For 10 crystals that contain mercury, the table gives the formation energy, density, maximum zone-centre phonon frequency without LO shift and minimum optical phonon frequency as calculated with PET-MAD-S 1.6 in UPET.

```
crystal              formation energy (eV/atom)  density (g/cm³)  max. phonon at Γ, no LO shift (cm⁻¹)  min. optical phonon at Γ (cm⁻¹)
Ag2HgGe (F-43m)                            0.27             10.5                                    98                               31
Hg3PtTeSe3 (P4/mmm)                        0.01             10.3                                   171                              −85
AuHgPbAs2 (Cm)                             0.02             10.1                                   248                               13
HgPbS2 (R-3m)                             −0.39              8.2                                   238                               52
MgHg2TeSe2 (Immm)                         −0.46              8.0                                   188                               25
Hg2PCl (R3m)                              −0.20              6.8                                   302                              −30
Zn2CdHgS4 (Cm)                            −0.74              5.3                                   326                               28
Cu2HgSiS4 (I-4)                           −0.49              5.2                                   458                               46
Mg2Cd2HgSe5 (R3m)                         −0.94              5.1                                   313                               22
NaHgAsS3 (Cc)                             −0.55              4.6                                   362                               35
```

At 0.27 eV/atom, the formation energy of Ag2HgGe is the highest in the table. At −0.94 eV/atom, that of Mg2Cd2HgSe5 is the lowest. On the whole, the formation energy is higher where the density is higher. Not all crystals follow this. Hg3PtTeSe3 has a higher density than AuHgPbAs2 (10.3 g/cm³ against 10.1 g/cm³) but a lower formation energy (0.01 eV/atom against 0.02 eV/atom). The 4 crystals that contain sulfur have a mean formation energy of −0.54 eV/atom, the others one of −0.22 eV/atom. In this table a negative frequency denotes an imaginary mode. Its presence means the structure is unstable as given.